For 7 crystals of space group I-42d, the minimum direct gaps were calculated with PBEsol, using GPAW 26.7.0 with local orbitals. The values are collected below. These values rest on structures relaxed earlier with r2SCAN. Unlike the other columns, the mean atomic mass comes from the formula, not from the calculations.

```
crystal  mean atomic mass (u)  minimum direct gap (eV)
BeSiN2                  16.28                     3.44
Be2SeS                  32.26                     4.39
MgGeP2                  39.72                     1.40
NaInS2                  50.48                     1.95
CdGeP2                  61.75                     0.77
NaInSe2                 73.94                     1.41
GaCuTe2                 97.12                     0.25
```

The minimum direct gap ranges from 0.25 eV for GaCuTe2 up to 4.39 eV for Be2SeS. In most cases a crystal whose minimum direct gap is larger than another's has a mean atomic mass that is lower. Be2SeS and BeSiN2 go the other way. Although the minimum direct gap of Be2SeS is larger (4.39 eV versus 3.44 eV), its mean atomic mass of 32.26 u is higher than the 16.28 u found for BeSiN2. The minimum direct gap is almost equal for MgGeP2 (1.40 eV) and NaInSe2 (1.41 eV), but the mean atomic mass is 39.72 u for the first and 73.94 u for the second.